**Crystals that contain boron: minimum direct gaps**

10 crystals that contain boron. Columns: minimum direct gaps. Values calculated with r2SCAN+D3(BJ), run in GPAW. Geometry from a prior relaxation with PBEsol. Mean atomic mass: taken from the formula, not computed.

```
crystal           minimum direct gap (eV)  mean atomic mass (u)
AlB2AsP2 (I-4m2)                      0.9                  30.9
AlBAsN (R3m)                          1.0                  31.7
AlBN2 (Pmc2_1)                        5.2                  16.5
InBAsP (Pmn2_1)                       0.4                  57.9
Al2BAs3 (Imm2)                        1.3                  48.3
AlBP2 (P3m1)                          1.6                  24.9
NaBF4 (Cmcm)                          9.2                  18.3
B2Te5 (I4/m)                          1.1                  94.2
AlBPN (R3m)                           2.0                  20.7
GaBSbP (P3m1)                         1.2                  58.3
```

The largest minimum direct gap belongs to NaBF4 (9.2 eV) and the smallest to InBAsP (0.4 eV). Where the minimum direct gap is larger, the mean atomic mass is mostly lower.

GaBSbP vs AlB2AsP2: the minimum direct gap of GaBSbP is larger (1.2 eV vs 0.9 eV), its mean atomic mass higher (58.3 u vs 30.9 u). Contrary to the trend. 4 crystals contain arsenic. Their mean minimum direct gap is 0.9 eV, against 3.4 eV for the rest.